Calculated volume per atom and density of crystals that contain strontium

The table lists the volume per atom and density of 11 crystals that contain strontium, calculated with PBE in VASP. The mean atomic mass is not a result of the calculations but follows directly from the chemical formula.

```
crystal           structure  volume per atom (Å³)  mean atomic mass (u)  density (g/cm³)
SrLaMg6                Amm2                  29.1                    47            2.653
SrAlO                P4/mmm                  18.7                    44            3.862
SrMgTa3Sb              P2/m                  24.3                   129            8.843
Sr3W4                 Pm-3m                  29.2                   143            8.110
SrZrO2               P4/nmm                  19.5                    53            4.493
SrSb2H                 Pmmm                  37.5                    83            3.678
SrTaBe4              P4/mmm                  20.6                    51            4.085
Sr6Ir                 Fm-3m                  42.1                   103            4.041
SrGeO3     cubic perovskite                  11.5                    42            6.014
SrAl3                P6/mmm                  24.2                    42            2.890
SrCl2                 I-4m2                  29.2                    53            3.002
```

A higher mean atomic mass is, for most entries, accompanied by a larger volume per atom. SrMgTa3Sb and SrCl2 run counter to this tendency. With 129 u, SrMgTa3Sb has a higher mean atomic mass than SrCl2 with 53 u, but a smaller volume per atom: 24.3 Å³ compared with 29.2 Å³.